We look at 8 crystals of three elements. The table gives their shear modulus, volume per atom and maximum zone-centre phonon frequency without LO shift. The values were calculated in SevenNet with SevenNet-l3i5.

```
crystal           shear modulus (GPa)  volume per atom (Å³)  max. phonon at Γ, no LO shift (cm⁻¹)
HfNb2C3 (P-3m1)                165.73                 11.79                                 585.3
Fe2CoPt (Pmmm)                  87.80                 12.43                                 301.8
PdIrSi2 (P2_1/m)                38.39                 14.91                                 389.8
Cu5AuSn2 (Pmm2)                 15.27                 15.44                                 198.2
TiNb3Ru4 (Cmmm)                 30.78                 15.70                                 208.2
ScIn5N6 (R3)                    46.30                 15.85                                 550.4
La2HC (R-3m)                    26.10                 20.03                                 485.6
Sn4TeS7 (R3m)                   15.93                 25.74                                 296.6
```

Crystals with a higher shear modulus mostly have a smaller volume per atom. Compare ScIn5N6 and Cu5AuSn2. The shear modulus is higher for ScIn5N6, 46.30 GPa against 15.27 GPa. Still, the volume per atom of ScIn5N6 is larger, 15.85 Å³ against 15.44 Å³. Sn4TeS7 has the largest volume per atom in the table, 25.74 Å³. The smallest volume per atom belongs to HfNb2C3, with 11.79 Å³.